Below, 8 films that contain yttrium with their ionisation energy, band gap and surface energy, each value calculated at the PBE level in GPAW.

| crystal | crystal structure | film | ionisation energy (eV) | band gap (eV) | surface energy (J/m²) |
|---|---|---|---|---|---|
| Ba2YTaO6(110) | Fm-3m | 6.0 Å | 4.995 | 2.2 | 1.208 |
| YInN2(11-20) | R-3m | 3.4 Å | 3.847 | 0.4 | 1.380 |
| YTaO4(100) | P2_1 | 5.2 Å | 6.710 | 3.0 | 0.981 |
| YAlN2(11-20) | R3m | 6.8 Å | 3.515 | 1.4 | 0.811 |
| YAgF4(11-20) | R-3m | 6.0 Å | 6.761 | 2.6 | 0.316 |
| YScN2(110) | P4/mmm | 4.7 Å | 2.846 | 0.4 | 0.910 |
| NaYF4(11-20) | R-3m | 3.9 Å | 8.357 | 6.6 | 0.308 |
| LuYO3(11-20) | P3m1 | 5.5 Å | 3.905 | 2.2 | 1.465 |

3 of the crystals contain nitrogen. Their mean band gap is 0.7 eV, compared with 3.3 eV for the rest. In most cases, the crystal with the larger band gap also has the higher ionisation energy. The tendency breaks for YTaO4(100) and YAgF4(11-20). Although the band gap of YTaO4(100) (3.0 eV) is larger than that of YAgF4(11-20) (2.6 eV), the ionisation energy of YTaO4(100) (6.710 eV) is lower than that of YAgF4(11-20) (6.761 eV).